The following values of volume per atom, band gap and density for 6 crystals of space group I-4m2 that contain copper are calculated, not measured. The calculations used r2SCAN as implemented in GPAW 26.7.0. Mean atomic masses are taken from the chemical formula rather than from the calculations.

```
crystal     volume per atom (Å³)  band gap (eV)  density (g/cm³)  mean atomic mass (u)
MgCdCu4                   14.224            0.0              7.6                  65.1
Ga2CuSbS2                 21.967            0.0              4.9                  64.8
SrMnCuAs2                 20.692            0.0              5.7                  71.2
Ga2CuAsS2                 20.157            0.4              4.7                  57.0
Al2CuAsSe2                22.124            1.1              4.4                  58.4
BaSrCu4O4                 15.698            2.0              5.7                  54.3
```

There is a broad tendency for the mean atomic mass to fall as the band gap rises, with some exceptions. Al2CuAsSe2 and Ga2CuAsS2 run against this trend. The band gap of Al2CuAsSe2 is larger (1.1 eV versus 0.4 eV), while its mean atomic mass is higher (58.4 u versus 57.0 u).